### Computed maximum atomic spin moments for crystals of four elements

For 12 crystals of four elements, the maximum atomic spin moments were computed with PBE in CP2K, and the results appear in the table. The atomic positions and cells came from an earlier relaxation with PBE+D3(BJ). The column of mean atomic masses derived from the formulas, not from the calculations.

```
crystal      structure  mean atomic mass (u)  max. spin moment of an atom (μB)
Sr3Fe2Br2O5     I4/mmm                    51                             3.599
Sr3Fe2Cl2O5     I4/mmm                    44                             3.586
V2AsPS6             Cm                    40                             2.253
Ti2VSnSe8        P-3m1                    75                             1.633
VPtSe2S2            Pm                    78                             1.327
VWMo2Se8         P-6m2                    88                             1.120
TiVSe2S2          P3m1                    53                             1.036
VW3Te4S4          P3m1                   103                             0.889
VReTeSe3          P3m1                   100                             0.883
VReSe2S2          P3m1                    77                             0.000
TiPt4Te5Se5       P3m1                   124                             0.000
VSbAs2I2         P-6m2                    96                             0.000
```

The mean atomic mass and the maximum atomic spin moment tended to move in opposite directions in this table. Not every pair followed this tendency. VW3Te4S4 had the higher mean atomic mass (103 u against 77 u for VReSe2S2), yet its maximum atomic spin moment was larger: 0.889 μB against 0.000 μB.

The expected order also failed to hold for Sr3Fe2Br2O5 and V2AsPS6. It was Sr3Fe2Br2O5 that had the higher mean atomic mass, 51 u against 40 u, but the maximum atomic spin moment of Sr3Fe2Br2O5 was larger, 3.599 μB against 2.253 μB for V2AsPS6. The mean maximum atomic spin moment was 1.016 μB for the 9 crystals that contain vanadium and 2.395 μB for the remainder.